Results for films that contain silicon: minimum direct gap, electron affinity and ionisation energy

Calculations with LAK, performed in VASP 6.6.1, provide the minimum direct gap, electron affinity and ionisation energy of the 11 films that contain silicon tabulated below. Prior to these calculations, the structures had been relaxed with r2SCAN.

```
crystal,crystal structure,film,minimum direct gap (eV),electron affinity (eV),ionisation energy (eV)
SiO2(0001),P3_221,7.3 Å,4.4,4.480,8.80
MgSiN2(010),Pna2_1,16.2 Å,3.8,2.109,5.71
SiGeO4(010),Pc,21.2 Å,3.5,4.872,8.35
Si3Sn(11-20),P3m1,"4.0 Å, H-capped",3.5,2.442,5.71
Si5Ge(100),Imm2,"3.9 Å, H-capped",2.6,2.673,5.31
SnSiO4(010),Cmmm,6.4 Å,2.5,5.385,7.86
BeSiAs2(110),I-42d,11.3 Å,1.5,4.632,5.50
Si2GeC(110),I-42d,3.5 Å,1.3,4.160,5.10
SrGaSiH(11-20),P3m1,8.3 Å,1.0,3.303,4.08
Si2Ge3Sn(010),Imm2,"18.2 Å, H-capped",1.0,3.295,4.28
BSi2As(110),I-42d,3.6 Å,0.8,4.459,4.90
```

Of all crystals listed, SiO2(0001) shows the largest minimum direct gap (4.4 eV). At the other end of the range stands BSi2As(110), with 0.8 eV. Ordering the crystals by minimum direct gap shows that the ionisation energy mostly follows. Those with a larger minimum direct gap usually have a higher ionisation energy. A counterexample is provided by MgSiN2(010) and SiGeO4(010). The former has the larger minimum direct gap, 3.8 eV as opposed to 3.5 eV, but the lower ionisation energy, 5.71 eV as opposed to 8.35 eV.